For 6 crystals of the NiAs type that contain lead, the lattice parameter a and density were calculated with r2SCAN+rVV10, using VASP, and the results are collected in the table. The column of mean atomic mass comes from the formula, not from the calculations.

\begin{tabular}{lrrr}
\hline
crystal & a (Å) & mean atomic mass (u) & density (g/cm³) \\
\hline
PtPb & 4.305 & 201.14 & 15.11 \\
IrPb & 4.132 & 199.71 & 15.87 \\
PbTe & 4.504 & 167.40 & 8.01 \\
PdPb & 4.258 & 156.81 & 11.95 \\
RhPb & 4.040 & 155.06 & 12.58 \\
PbS & 4.095 & 119.63 & 7.47 \\
\hline
\end{tabular}

The lattice parameter a and the mean atomic mass move mostly in the same direction: a larger lattice parameter a usually goes with a higher mean atomic mass. The tendency does not hold for PbTe compared with PtPb. With 4.504 Å its lattice parameter a is larger than the 4.305 Å of PtPb, while its mean atomic mass of 167.40 u is lower than 201.14 u. The largest lattice parameter a in this set belongs to PbTe (4.504 Å) and the smallest to RhPb (4.040 Å).